**Bulk modulus, band gap, maximum atomic spin moment and elastic constant C44: results for crystals that contain oxygen**

This table covers 8 crystals that contain oxygen. Listed are bulk modulus, band gap, maximum atomic spin moment and elastic constant C44, calculated at the r2SCAN level with VASP 6.6.1.

| crystal | bulk modulus (GPa) | band gap (eV) | max. spin moment of an atom (μB) | C44 (GPa) |
|---|---|---|---|---|
| Gd2O3 (P-4m2) | 111.3 | 1.64 | 6.75 | 27.9 |
| Ba2MnMoO6 (Fm-3m) | 135.7 | 0.26 | 4.46 | 79.3 |
| Ba2WMoO6 (Fm-3m) | 177.0 | 0.00 | 1.93 | 79.6 |
| NiO (rock salt) | 215.8 | 0.74 | 1.69 | 83.8 |
| Ba2CoWO6 (Fm-3m) | 144.9 | 0.00 | 2.69 | 93.3 |
| Ba2GaOsO6 (Fm-3m) | 173.8 | 0.76 | 2.03 | 111.5 |
| NiO (R-3m) | 218.6 | 2.31 | 1.56 | 118.9 |
| VO2 (rutile) | 246.4 | 0.00 | 1.12 | 131.4 |

- The highest elastic constant C44 in the table belongs to VO2 at 131.4 GPa, the lowest to Gd2O3 at 27.9 GPa.
- Bulk modulus generally follows elastic constant C44: crystals whose elastic constant C44 is higher mostly have a higher bulk modulus.
- The tendency does not hold for Ba2CoWO6 and Ba2WMoO6. With elastic constant C44 values of 93.3 GPa and 79.6 GPa, the bulk modulus of Ba2CoWO6 is lower: 144.9 GPa against 177.0 GPa.